The following table gives mean nearest-neighbour distance and surface energy for 15 films with (10-10) faces that contain palladium, as calculated by UPET at the PET-OMat-S level.

| crystal | crystal structure | film | mean nearest-neighbour distance (Å) | surface energy (J/m²) |
|---|---|---|---|---|
| PdPt2Sn6(10-10) | P-3m1 | 7.9 Å | 2.75 | 0.603 |
| TiPdGe(10-10) | P-62m | 9.6 Å | 2.56 | 1.558 |
| FePd(10-10) | NiAs type | 6.9 Å | 2.58 | 1.545 |
| Co2Pd(10-10) | P6_3/mmc | 7.2 Å | 2.42 | 1.908 |
| Pd6Si2Ge(10-10) | P-62m | 11.3 Å | 2.43 | 1.327 |
| PdPtSi(10-10) | P-62m | 11.2 Å | 2.43 | 1.498 |
| AuPdSn2(10-10) | P-3m1 | 10.8 Å | 2.75 | 0.546 |
| CoPd(10-10) | R-3m | 5.3 Å | 2.48 | 1.700 |
| NiPd(10-10) | R-3m | 3.8 Å | 2.48 | 1.692 |
| PdTe(10-10) | NiAs type | 7.2 Å | 2.74 | 0.329 |
| NiPdSi(10-10) | P-62m | 5.3 Å | 2.34 | 1.676 |
| CoPdSn2(10-10) | P-3m1 | 6.8 Å | 2.57 | 0.942 |
| NiPd5(10-10) | P-3m1 | 7.2 Å | 2.62 | 1.500 |
| NiPdBi2(10-10) | P-3m1 | 3.7 Å | 2.69 | 0.568 |
| Pd(10-10) | hcp | 9.4 Å | 2.73 | 1.268 |

- The largest value of surface energy belongs to Co2Pd(10-10) (1.908 J/m²), the smallest to PdTe(10-10) (0.329 J/m²).
- Surface energy and mean nearest-neighbour distance tend to move in opposite directions across the table.
- One exception: surface energy is 1.558 J/m² for TiPdGe(10-10) and 1.327 J/m² for Pd6Si2Ge(10-10), while mean nearest-neighbour distance is 2.56 Å for TiPdGe(10-10) and 2.43 Å for Pd6Si2Ge(10-10), so the mean nearest-neighbour distance of TiPdGe(10-10) is larger despite its higher surface energy.
- Crystals that contain tin (3 entries) have a mean surface energy of 0.697 J/m², the others one of 1.381 J/m².